# A table of Fermi velocity, mean nearest-neighbour distance and bulk modulus for crystals that contain aluminium

The table below collects the Fermi velocity, mean nearest-neighbour distance and bulk modulus for 12 crystals that contain aluminium, computed with HSE06 in the unnamed code.

```
crystal               mean Fermi velocity (×10⁵ m/s)  mean nearest-neighbour distance (Å)  bulk modulus (GPa)
Mn2Al (I4/mmm)                                   3.2                               2.3754                 212
Al2Co (antifluorite)                             7.4                               2.4207                 128
Cr2Al (I4/mmm)                                   5.0                               2.4266                 206
AlNiCuIr (Pmmm)                                  5.5                               2.5084                 209
V2Al (I4/mmm)                                    4.6                               2.5481                 166
AlCu2 (I4/mmm)                                  13.5                               2.5485                 127
Al2NiPt (Heusler)                               10.5                               2.5758                 187
Al2CuIr (Heusler)                               10.1                               2.5898                 183
NbAlCu2 (P4/mmm)                                 6.4                               2.6002                 147
TaAlCu2 (P4/mmm)                                 7.1                               2.6003                 154
AlPd (CsCl type)                                12.0                               2.6433                 166
AlAg2 (I4/mmm)                                  13.8                               2.7481                  97
```

As a rough rule in this table, a higher bulk modulus goes along with a lower Fermi velocity, with some exceptions. Take Al2NiPt and NbAlCu2, though. The bulk modulus of Al2NiPt is higher, 187 GPa to 147 GPa, but its Fermi velocity, at 10.5 ×10⁵ m/s, is higher than the 6.4 ×10⁵ m/s of NbAlCu2. In bulk modulus, Al2Co and AlCu2 are almost level, 128 GPa against 127 GPa. In Fermi velocity they are clearly apart, 7.4 ×10⁵ m/s against 13.5 ×10⁵ m/s.